For 10 films with (010) faces the table gives work function, density of states near the Fermi level and surface energy. The numbers were calculated with PBEsol, run in VASP.

| crystal | crystal structure | film | work function (eV) | DOS within 0.2 eV of the Fermi level (states/eV per atom) | surface energy (J/m²) |
|---|---|---|---|---|---|
| ScNbSiGe(010) | Pmc2_1 | 5.2 Å | 4.252 | 0.926 | 2.3 |
| NaHfGa8(010) | C2/m | 9.0 Å | 3.922 | 0.384 | 0.7 |
| Al5CoNi(010) | Cm | 5.6 Å | 4.410 | 0.618 | 1.4 |
| AlIn3Pt2(010) | Cmmm | 12.5 Å | 4.561 | 0.529 | 1.3 |
| CrMo(010) | Cmmm | 12.8 Å | 4.652 | 0.827 | 3.0 |
| Li2VMoO4(010) | C2/m | 5.5 Å | 3.303 | 0.282 | 1.4 |
| NaMnH4(010) | Cmmm | 6.8 Å | 4.603 | 0.210 | 0.1 |
| PtGe2(010) | Pnnm | 12.4 Å | 4.619 | 0.440 | 1.3 |
| TiAl6Ni(010) | C2/m | 7.8 Å | 4.257 | 0.667 | 1.5 |
| Ta2NbN3(010) | Imm2 | 13.5 Å | 4.554 | 0.366 | 3.4 |

The largest work function belongs to CrMo(010), at 4.652 eV, and the smallest work function to Li2VMoO4(010), at 3.303 eV. Plot work function against density of states near the Fermi level for this set and you get a scatter without an obvious trend.